## Young's modulus, elastic constant C13 and mean nearest-neighbour distance computed for crystals of space group I-4m2 that contain phosphorus

Values of Young's modulus, elastic constant C13 and mean nearest-neighbour distance for 14 crystals of space group I-4m2 that contain phosphorus follow. They were calculated with PET-OMat-S in UPET.

```
crystal    Young's modulus (GPa)  C13 (GPa)  mean nearest-neighbour distance (Å)
AlIn2Sb2P                  62.40         37                                 2.66
In3SbP2                    61.75         39                                 2.65
In3As2P                    70.18         39                                 2.64
SrGaCuP2                   62.97         32                                 2.61
In2TlP3                    70.83         42                                 2.59
CeFeIrP2                  145.07         84                                 2.47
Ga3SbP2                    93.65         44                                 2.46
Ga3As2P                   100.27         45                                 2.45
Ga2TlP3                    90.42         46                                 2.44
Al5As3P2                  105.52         53                                 2.43
Al2TlP3                    94.78         53                                 2.43
AlGa2AsP2                 111.19         51                                 2.41
Al2InP2N                  113.38         72                                 2.22
InB2AsP2                  160.86         70                                 2.13
```

InB2AsP2 has the highest Young's modulus (160.86 GPa), In3SbP2 the lowest Young's modulus (61.75 GPa). A higher elastic constant C13 tends to go with a higher Young's modulus, with some exceptions. In3SbP2 is an exception: its elastic constant C13 is higher than that of SrGaCuP2 (39 GPa against 32 GPa), yet its Young's modulus is lower (61.75 GPa against 62.97 GPa). The 3 crystals that contain antimony have a mean Young's modulus of 72.60 GPa, the others one of 102.32 GPa.